Table of density, band gap and mean nearest-neighbour distance for crystals that contain scandium

For 18 crystals that contain scandium, the density, band gap and mean nearest-neighbour distance were calculated with LDA, using VASP 6.6.1. The results are given in the table below. The mean atomic mass is given by the formula of each crystal and does not come from the calculations.

```json
[
  {"crystal": "Sc2AlCu", "structure": "Heusler", "density (g/cm³)": 4.29, "band gap (eV)": 0.00, "mean nearest-neighbour distance (Å)": 2.830, "mean atomic mass (u)": 45.1},
  {"crystal": "YSc2N3", "structure": "I4/mmm", "density (g/cm³)": 5.08, "band gap (eV)": 0.00, "mean nearest-neighbour distance (Å)": 2.198, "mean atomic mass (u)": 36.8},
  {"crystal": "La3Sc", "structure": "P6_3/mmc", "density (g/cm³)": 6.35, "band gap (eV)": 0.00, "mean nearest-neighbour distance (Å)": 3.419, "mean atomic mass (u)": 115.4},
  {"crystal": "ScTi6V", "structure": "P-6m2", "density (g/cm³)": 4.90, "band gap (eV)": 0.00, "mean nearest-neighbour distance (Å)": 2.801, "mean atomic mass (u)": 47.9},
  {"crystal": "Ba2ScSbS6", "structure": "Fm-3m", "density (g/cm³)": 4.43, "band gap (eV)": 0.00, "mean nearest-neighbour distance (Å)": 2.656, "mean atomic mass (u)": 63.4},
  {"crystal": "La2ScHf", "structure": "Pmm2", "density (g/cm³)": 7.97, "band gap (eV)": 0.00, "mean nearest-neighbour distance (Å)": 3.197, "mean atomic mass (u)": 125.3},
  {"crystal": "Sc8Al4CuAg3", "structure": "Pm-3m", "density (g/cm³)": 4.80, "band gap (eV)": 0.00, "mean nearest-neighbour distance (Å)": 2.855, "mean atomic mass (u)": 53.4},
  {"crystal": "YScPt2Bi2", "structure": "P-4m2", "density (g/cm³)": 11.36, "band gap (eV)": 0.00, "mean nearest-neighbour distance (Å)": 2.804, "mean atomic mass (u)": 157.0},
  {"crystal": "ScBN2", "structure": "R-3m", "density (g/cm³)": 4.31, "band gap (eV)": 0.00, "mean nearest-neighbour distance (Å)": 1.956, "mean atomic mass (u)": 20.9},
  {"crystal": "Sc2BN3", "structure": "C2/m", "density (g/cm³)": 3.98, "band gap (eV)": 0.00, "mean nearest-neighbour distance (Å)": 1.887, "mean atomic mass (u)": 23.8},
  {"crystal": "ScSn2BiO6", "structure": "P4/mmm", "density (g/cm³)": 7.10, "band gap (eV)": 0.00, "mean nearest-neighbour distance (Å)": 2.165, "mean atomic mass (u)": 58.7},
  {"crystal": "YScGa2N4", "structure": "P4mm", "density (g/cm³)": 6.15, "band gap (eV)": 0.33, "mean nearest-neighbour distance (Å)": 2.016, "mean atomic mass (u)": 41.2},
  {"crystal": "Sc2AlInN4", "structure": "Pmmm", "density (g/cm³)": 5.61, "band gap (eV)": 0.70, "mean nearest-neighbour distance (Å)": 2.137, "mean atomic mass (u)": 36.0},
  {"crystal": "Sc3AlInN5", "structure": "Imm2", "density (g/cm³)": 5.38, "band gap (eV)": 0.71, "mean nearest-neighbour distance (Å)": 2.154, "mean atomic mass (u)": 34.7},
  {"crystal": "Sc2CdS4", "structure": "Aem2", "density (g/cm³)": 3.20, "band gap (eV)": 2.17, "mean nearest-neighbour distance (Å)": 2.406, "mean atomic mass (u)": 47.2},
  {"crystal": "Sc2GaInO6", "structure": "P-3m1", "density (g/cm³)": 5.19, "band gap (eV)": 2.29, "mean nearest-neighbour distance (Å)": 2.044, "mean atomic mass (u)": 37.0},
  {"crystal": "KScO2", "structure": "R-3m", "density (g/cm³)": 3.70, "band gap (eV)": 3.51, "mean nearest-neighbour distance (Å)": 2.254, "mean atomic mass (u)": 29.0},
  {"crystal": "YScB2O6", "structure": "R-3", "density (g/cm³)": 3.97, "band gap (eV)": 4.58, "mean nearest-neighbour distance (Å)": 1.535, "mean atomic mass (u)": 25.1}
]
```

The mean nearest-neighbour distance is largest for La3Sc, at 3.419 Å, and smallest for YScB2O6, at 1.535 Å. The table shows a tendency for the mean nearest-neighbour distance to be larger in crystals whose mean atomic mass is higher. An exception is found in YScGa2N4 and KScO2: although the mean atomic mass of YScGa2N4 is higher (41.2 u against 29.0 u), its mean nearest-neighbour distance is smaller than that of KScO2 (2.016 Å against 2.254 Å).

Whether all of these crystals can actually be made is not settled by calculations of this kind, and some exist only on paper.